This table collects calculated values of mean nearest-neighbour distance and density for 12 crystals of space group R-3. The calculations used PET-OMAD-S+D3(BJ) as implemented in UPET. The mean atomic mass in the table comes from the chemical formula, not from the calculations.

```
crystal   mean nearest-neighbour distance (Å)  mean atomic mass (u)  density (g/cm³)
TiZnO3                                   1.89                  32.2              5.3
LiAsF6                                   1.81                  24.5              3.5
Si2H2O3                                  1.54                  15.2              2.2
CdSnO3                                   2.08                  55.8              7.3
GaInO3                                   1.98                  46.5              7.0
ZnCdC2O6                                 1.47                  29.8              4.9
MgTiO3                                   1.89                  24.0              4.0
MgSnO3                                   2.03                  38.2              5.7
Cu3BiS3                                  2.37                  70.8              6.9
In2S3                                    2.55                  65.2              4.9
TeSeO6                                   1.83                  37.8              5.9
MgSiO3                                   1.81                  20.1              3.8
```

At 7.3 g/cm³, the density of CdSnO3 is the highest in the table. At the other end stands Si2H2O3, with 2.2 g/cm³. On the whole, the crystals with the higher mean atomic mass are also those with the higher density.

One exception is In2S3. Its mean atomic mass of 65.2 u exceeds the 37.8 u of TeSeO6, but its density (4.9 g/cm³) is lower than that of TeSeO6 (5.9 g/cm³). The lower density of In2S3 compared with TeSeO6 comes from the room its atoms occupy. Its volume per atom is 22.0 Å³, against 10.6 Å³ for TeSeO6. This outweighs the heavier atoms of In2S3.